We now look at 9 crystals of space group Amm2. Their Young's modulus and maximum zone-centre phonon frequency without LO shift, as given below, come from PET-OMat-S calculations carried out in UPET.

```
crystal     Young's modulus (GPa)  max. phonon at Γ, no LO shift (cm⁻¹)
SrZrGa2Pb2                  35.04                                176.28
RhRu11                     435.19                                259.18
NbCo4Ir2W                  354.98                                263.55
Al3CoCuRu                  181.50                                370.07
HfTi3Si8                   215.88                                449.24
Ta2MoCN2                   414.78                                734.88
HfCo2WO8                    66.44                                892.01
ZrCo2SnH6                   81.12                               1531.98
LiNi2Ag3H4                  68.48                               1591.71
```

The highest Young's modulus in the table belongs to RhRu11 (435.19 GPa). The lowest Young's modulus belongs to SrZrGa2Pb2 (35.04 GPa). If we compare the maximum zone-centre phonon frequency without LO shift with the Young's modulus, no consistent pattern appears for these crystals.